## Table: density of states near the Fermi level and work function for sheets that contain titanium

We ran LDA calculations in CP2K on 6 sheets that contain titanium and collected their density of states near the Fermi level and work function in the table below. We did not relax the structures again here. They come from an earlier relaxation with PBE+D3(BJ).

| crystal | form | DOS within 0.2 eV of the Fermi level (states/eV per atom) | work function (eV) |
|---|---|---|---|
| TiSnSe3S | single layer | 0.2 | 5.9 |
| TiSe2 | 2 layers | 0.3 | 5.5 |
| TiClO | single layer | 0.5 | 5.5 |
| TiBr3 | single layer | 0.8 | 5.3 |
| TiTe2 | 4 layers | 0.5 | 5.1 |
| Ti5AlI2 | 2 layers | 1.0 | 3.9 |

If you sort by density of states near the Fermi level, you will see the work function fall as the density of states near the Fermi level rises for most of the crystals, though not for every one. For TiBr3 and TiTe2 the rule breaks down. The density of states near the Fermi level is 0.8 states/eV per atom for TiBr3 and 0.5 states/eV per atom for TiTe2, while the work function is 5.3 eV for TiBr3 and 5.1 eV for TiTe2, so the work function of TiBr3 is larger. No crystal in the table has a density of states near the Fermi level above that of Ti5AlI2 (1.0 states/eV per atom) or below that of TiSnSe3S (0.2 states/eV per atom).